Defect formation energy and outward shift of the neighbours of point defects in crystals that contain lanthanum: Calculated Values

The table lists the defect formation energy and outward shift of the neighbours of 14 point defects in crystals that contain lanthanum, calculated with MACE-MPA-0 in MACE.

| crystal | crystal structure | defect | defect formation energy (eV) | mean outward shift of neighbours (Å) |
|---|---|---|---|---|
| LaCu7O12 | Im-3 | La-on-Cu antisite (6-fold site), cell of 40 atoms | -4.84 | 0.26 |
| Sr2LaRuO6 | R-3 | La-on-Sr antisite, cell of 30 atoms | -1.83 | -0.11 |
| LiLaIn6 | P4/mmm | La-on-Li antisite, cell of 32 atoms | -1.03 | 0.10 |
| Li6LaYBi4 | P2/m | Y-on-Li antisite (site 3 of 4), cell of 24 atoms | 0.15 | 0.06 |
| LaLuRh6B4 | P6/mmm | B vacancy (site 2 of 2), cell of 35 atoms | 0.87 | 0.08 |
| LaHg2 | P6/mmm | La vacancy, −1% biaxial strain in the (0001) plane, cell of 35 atoms | 1.95 | 0.00 |
| La2FeCoSi2 | P-4m2 | Fe-on-Si antisite, cell of 24 atoms | 2.46 | 0.00 |
| RbLaRu2O6 | P4/mmm | O vacancy (site 1 of 3), cell of 29 atoms | 2.67 | 0.01 |
| LaCuSeO | P4/nmm | Cu-on-Se antisite, cell of 32 atoms | 2.89 | -0.18 |
| LaYTa2O8 | P2 | La-on-Ta antisite (site 2 of 2), cell of 24 atoms | 3.89 | 0.29 |
| LaP3O9 | C222_1 | O vacancy (site 4 of 5), cell of 25 atoms | 4.54 | -0.17 |
| La2SO2 | C2/m | S vacancy, +1.2% biaxial strain in the (10-10) plane, cell of 29 atoms | 4.63 | 0.07 |
| LiLa4AuO8 | Cmmm | Au-on-La antisite (site 2 of 2), cell of 28 atoms | 8.61 | -0.03 |
| LaAl2BiO6 | I-42m | Al vacancy, cell of 39 atoms | 8.91 | 0.11 |

Sorting by the outward shift of the neighbours leaves the defect formation energy without a clear pattern. Of all entries, the Al vacancy in LaAl2BiO6 reaches the highest defect formation energy (8.91 eV) and the La-on-Cu antisite in LaCu7O12 the lowest (-4.84 eV). The defects carry no charge, and the energies assume exchange of atoms with the pure elements.